# Data set: mean nearest-neighbour distance, formation energy and density of crystals that contain bismuth

The data set covers 16 crystals that contain bismuth. Their mean nearest-neighbour distance, formation energy and density are computed values, from PBEsol calculations run in VASP 6.6.1. The mean atomic mass is not a calculated result. It follows directly from the chemical formula.

\begin{tabular}{lrrrr}
\hline
crystal & mean nearest-neighbour distance (Å) & formation energy (eV/atom) & mean atomic mass (u) & density (g/cm³) \\
\hline
Ti2AlBiO6 (R3) & 1.976 & -2.480 & 42.77 & 6.455 \\
AlBiO3 (P4mm) & 1.933 & -2.199 & 56.79 & 8.077 \\
MnAlBi2O6 (Amm2) & 1.945 & -1.821 & 59.59 & 8.449 \\
SrBiNO2 (I4/mcm) & 2.237 & -1.040 & 68.52 & 7.654 \\
BaCa2BiN (P4/mmm) & 2.734 & -0.921 & 88.09 & 5.459 \\
NaBiSe2 (R3m) & 2.730 & -0.513 & 97.48 & 4.847 \\
BiP (WC type) & 2.909 & 0.240 & 119.98 & 8.250 \\
YbEuMg4Bi4 (C2/m) & 2.976 & -0.589 & 125.82 & 7.095 \\
Ga4Bi3Sb (I4mm) & 2.877 & 0.042 & 128.45 & 8.445 \\
Al2InBi3 (P6/mmm) & 3.009 & 0.174 & 132.62 & 8.260 \\
Bi2Sb2Te5Se (Cm) & 2.989 & -0.181 & 137.85 & 7.184 \\
SrCaCd4Bi4 (P2/m) & 3.018 & -0.351 & 141.33 & 7.646 \\
InBiTe (P3m1) & 3.071 & -0.077 & 150.47 & 8.132 \\
Tl2BiSbTe4 (C2/m) & 3.143 & -0.237 & 156.24 & 7.846 \\
PdPtBiSb (P3m1) & 2.752 & -0.362 & 158.06 & 12.274 \\
InAuBi (P4/nmm) & 2.900 & -0.120 & 173.59 & 11.164 \\
\hline
\end{tabular}

- Crystals with a higher mean atomic mass generally also have a larger mean nearest-neighbour distance, although the pattern is not without exceptions.
- PdPtBiSb and Al2InBi3 go against this tendency. The mean atomic mass of PdPtBiSb is higher (158.06 u compared with 132.62 u), but its mean nearest-neighbour distance, at 2.752 Å, is smaller than the 3.009 Å of Al2InBi3.
- At 3.143 Å, the mean nearest-neighbour distance of Tl2BiSbTe4 is the largest in the table, whereas that of AlBiO3, at 1.933 Å, is the smallest.